## Calculated band gaps of crystals that contain oxygen

With PBE+D3(BJ) in Quantum ESPRESSO 7.5, the band gaps were calculated for 8 crystals that contain oxygen, and the table collects the results. No calculation is needed for the mean atomic mass, which follows from the formula.

```
crystal,structure,mean atomic mass (u),band gap (eV)
Ga2CO,R3m,42,0.0
MgSnO2,Pm,44,1.4
MgZnSn2O4,P4mm,49,1.4
Li3AgO8,Amm2,21,0.0
MgCuO2,P-6m2,30,0.0
Hg3B2O6,R-3c,65,2.6
CuSn3O4,Fmm2,60,0.4
ZnSn3O4,Amm2,61,0.8
```

A higher mean atomic mass mostly goes with a larger band gap. A counterexample is CuSn3O4, whose mean atomic mass of 60 u is higher than the 44 u of MgSnO2, while its band gap, 0.4 eV, is smaller than the 1.4 eV found for MgSnO2.